Calculations with PBEsol in VASP 6.6.1 gave the formation energy, density and volume per atom of 13 crystals that contain indium, which the table reports. The calculations do not determine the mean atomic mass, which the formula gives.

| crystal | structure | mean atomic mass (u) | formation energy (eV/atom) | density (g/cm³) | volume per atom (Å³) |
|---|---|---|---|---|---|
| In2Fe4Co | R-3m | 73 | 0.1192 | 9.1 | 13.361 |
| AlInBi2 | F-43m | 140 | 0.0940 | 6.7 | 34.881 |
| In3Sn | Fm-3m | 116 | -0.0020 | 7.4 | 26.028 |
| GaIn2Sb3 | Cc | 111 | -0.0838 | 5.7 | 32.508 |
| Ga3InSb4 | I-42m | 101 | -0.1002 | 5.6 | 30.001 |
| Ga3InSb3P | Pm | 90 | -0.1038 | 5.4 | 27.762 |
| In6AsP5 | Cm | 77 | -0.1994 | 4.9 | 25.838 |
| Ga2In2As3P | R3m | 78 | -0.2432 | 5.2 | 24.729 |
| InFeH2S4 | Amm2 | 38 | -0.2894 | 3.8 | 16.388 |
| AlIn2P3 | Cm | 58 | -0.3066 | 4.1 | 23.596 |
| Zn2InCuS4 | I-42m | 55 | -0.6590 | 4.5 | 19.996 |
| YInP2 | P4/mmm | 66 | -0.7481 | 5.1 | 21.657 |
| Y2InP3 | P-6m2 | 64 | -0.9294 | 4.9 | 21.997 |

In most cases, a larger volume per atom goes with a higher mean atomic mass. AlIn2P3 and In2Fe4Co depart from this tendency. The volume per atom of AlIn2P3 is larger (23.596 Å³ against 13.361 Å³), but its mean atomic mass is lower (58 u against 73 u). A mean volume per atom of 30.090 Å³ is found for the 3 crystals that contain antimony, compared with 22.847 Å³ for the rest. AlInBi2 shows the largest volume per atom in the table, 34.881 Å³. The smallest volume per atom, 13.361 Å³, belongs to In2Fe4Co.